Computed substitution energy and distance to the site's neighbours for point defects in crystals that contain nitrogen

The table that follows reports the substitution energy and distance to the site's neighbours of 13 point defects in crystals that contain nitrogen, each calculated with SevenNet-l3i5 in SevenNet.

```
crystal,crystal structure,defect,substitution energy (eV),mean distance to neighbours (Å)
InN,wurtzite,"As-doped, cell of 48 atoms",0.98,1.9059
TaNb2CN2,C2,"O-doped, +2.4% biaxial strain in the (100) plane, cell of 24 atoms",-3.38,2.2978
ScAlInN3,P3m1,"Pb-doped, cell of 36 atoms",1.60,2.2224
HfIN,–,"Te-doped, sheet, cell of 24 atoms",1.10,3.4206
Mg3H3N,Pm-3m,"Li-doped, cell of 28 atoms",0.43,2.1534
Al2PN,P3m1,"Si-doped, cell of 36 atoms",3.13,2.4423
TiNb3N4,P-6m2,"Hf-doped, cell of 32 atoms",-0.23,2.2380
HfTiN,Cmmm,"Fe-doped, cell of 24 atoms",2.36,2.0983
BN,zinc blende,"As-doped, cell of 54 atoms",8.87,1.9300
In3As2N,P3m1,"S-doped, cell of 24 atoms",-2.61,2.7641
ZrHf2Ta3N6,P3m1,"S-doped, cell of 48 atoms",2.04,2.4148
ScN,P6_3/mmc,"C-doped, cell of 32 atoms",3.52,2.2232
GeN2,Pa-3,"F-doped, cell of 24 atoms",-2.13,2.0739
```

Across these crystals, knowing the substitution energy says little about the distance to the site's neighbours. The distance to the site's neighbours ranges from 1.9059 Å for As-doped InN up to 3.4206 Å for Te-doped HfIN.

The defects studied carry no charge, and their energies are for atoms exchanged with the pure elements.